We calculated the bulk modulus, shear modulus, formation energy and maximum zone-centre phonon frequency without LO shift of 19 crystals that contain tin at the SevenNet-l3i5 level with SevenNet. The values are listed in the table below.

| crystal | structure | bulk modulus (GPa) | shear modulus (GPa) | formation energy (eV/atom) | max. phonon at Γ, no LO shift (cm⁻¹) |
|---|---|---|---|---|---|
| Sc2SiSnO7 | Cm | 117.52 | 48.11 | -2.7579 | 1026 |
| Ba2TiSnO6 | Fm-3m | 149.69 | 92.43 | -2.6461 | 727 |
| Ba3Nb2SnO9 | Cmmm | 144.28 | 74.91 | -2.5556 | 572 |
| KSnF3 | cubic perovskite | 42.15 | 15.02 | -2.4664 | 154 |
| MgSi2SnO7 | C2 | 149.70 | 63.97 | -2.4633 | 1115 |
| Zr2SnPbO6 | P4/mmm | 152.78 | 68.23 | -2.3207 | 729 |
| Al4CdSnO8 | C2/m | 166.51 | 55.47 | -2.1138 | 661 |
| CsRbSnCl6 | F-43m | 9.45 | 4.40 | -1.5433 | 274 |
| Mg2SnS3 | Immm | 59.26 | 27.51 | -1.0057 | 252 |
| MgSnPb4S6 | P2/m | 55.13 | 25.14 | -0.6377 | 258 |
| CuAu3Sn4 | C2/m | 71.20 | 15.60 | -0.1494 | 154 |
| Cu4Au3PdSn4 | Amm2 | 94.69 | 18.24 | -0.1454 | 188 |
| InRuSn4 | I4/mcm | 55.14 | 12.82 | -0.0534 | 143 |
| NiAg2Sn | Pmn2_1 | 104.38 | 19.48 | 0.0063 | 175 |
| CuAgSn2 | Pmma | 62.95 | 10.95 | 0.0213 | 196 |
| Ge2SnN4 | P2_1/m | 145.53 | 50.71 | 0.0539 | 838 |
| HfGe3Sn4 | P3m1 | 55.37 | 8.88 | 0.1882 | 222 |
| Si5Sn | Cmc2_1 | 61.81 | 26.94 | 0.2365 | 467 |
| GeSn2C | P-4m2 | 71.71 | 14.74 | 0.5849 | 405 |

Across the table, the maximum zone-centre phonon frequency without LO shift is highest for MgSi2SnO7 (1115 cm⁻¹) and lowest for InRuSn4 (143 cm⁻¹). There is a broad tendency for the maximum zone-centre phonon frequency without LO shift to increase with the shear modulus: entries with a higher shear modulus mostly show a higher maximum zone-centre phonon frequency without LO shift. A comparison of CuAu3Sn4 and CsRbSnCl6 runs against this tendency. CuAu3Sn4 has the higher shear modulus of the two (15.60 GPa against 4.40 GPa), while its maximum zone-centre phonon frequency without LO shift (154 cm⁻¹) is lower than that of CsRbSnCl6 (274 cm⁻¹). Taking the 6 entries that contain oxygen separately, we obtain a mean maximum zone-centre phonon frequency without LO shift of 805 cm⁻¹, against 287 cm⁻¹ for the rest of the table.